I ran revTPSS calculations in VASP for 10 crystals that contain cobalt, and the table gives the resulting net spin moment per atom, formation energy, mean nearest-neighbour distance and degree of spin polarisation near the Fermi level.

| crystal | structure | net moment per atom (μB) | formation energy (eV/atom) | mean nearest-neighbour distance (Å) | degree of spin polarisation (%) |
|---|---|---|---|---|---|
| CoMo | CsCl type | 1.083 | 0.237 | 2.579 | 2 |
| Fe2CoSn | F-43m | 1.343 | −0.076 | 2.552 | 26 |
| GaFe2Co | F-43m | 1.299 | −0.205 | 2.444 | 38 |
| Fe2CoPb | F-43m | 1.454 | 0.322 | 2.599 | 43 |
| FeCo | CsCl type | 2.284 | −0.094 | 2.431 | 54 |
| Fe3Co2Pt | P4/mmm | 2.052 | −0.099 | 2.464 | 55 |
| Fe3Co2Pd | P4/mmm | 2.053 | −0.048 | 2.461 | 56 |
| TiCo | CsCl type | 0.448 | −0.413 | 2.557 | 65 |
| Fe2CoSi | F-43m | 1.244 | −0.459 | 2.399 | 68 |
| CoPt | CsCl type | 1.178 | 0.099 | 2.579 | 86 |

There is a general tendency for the formation energy to be higher in crystals whose mean nearest-neighbour distance is larger, with some departures. One departure from the trend: TiCo has a larger mean nearest-neighbour distance than FeCo (2.557 Å versus 2.431 Å), while its formation energy is lower (−0.413 eV/atom versus −0.094 eV/atom).

Although the mean nearest-neighbour distance is almost identical for Fe2CoSn (2.552 Å) and TiCo (2.557 Å), the formation energy differs markedly: −0.076 eV/atom against −0.413 eV/atom. Of the crystals listed, Fe2CoPb has the highest formation energy, at 0.322 eV/atom, while Fe2CoSi has the lowest, at −0.459 eV/atom.